The following table brings together 6 crystals of space group Cmmm that contain tungsten, with volume per atom, density of states near the Fermi level, density and Fermi velocity for each, as calculated with LDA in the program VASP 6.6.1.

```
crystal  volume per atom (Å³)  DOS within 0.2 eV of the Fermi level (states/eV per atom)  density (g/cm³)  mean Fermi velocity (×10⁵ m/s)
ZrW                      17.6                                                      1.144            13.01                            5.43
W2SiGe                   14.6                                                      0.655            13.28                            6.70
TiW                      15.3                                                      1.299            12.60                            4.34
NbW                      16.2                                                      0.566            14.21                            8.21
AgW                      15.7                                                      0.628            15.39                            5.85
MgW                      16.3                                                      0.548            10.61                            5.12
```

Of all the crystals listed, AgW has the highest density, namely 15.39 g/cm³, and MgW the lowest, namely 10.61 g/cm³. There is a general trend linking the two properties. Crystals whose Fermi velocity is higher mostly have a density that is higher too. The comparison between W2SiGe and AgW breaks the pattern. The Fermi velocity is 6.70 ×10⁵ m/s for W2SiGe and 5.85 ×10⁵ m/s for AgW, but the density of W2SiGe, 13.28 g/cm³, is lower than the 15.39 g/cm³ found for AgW. Volumes calculated with LDA tend to come out a little smaller than measured, which makes the densities slightly too high.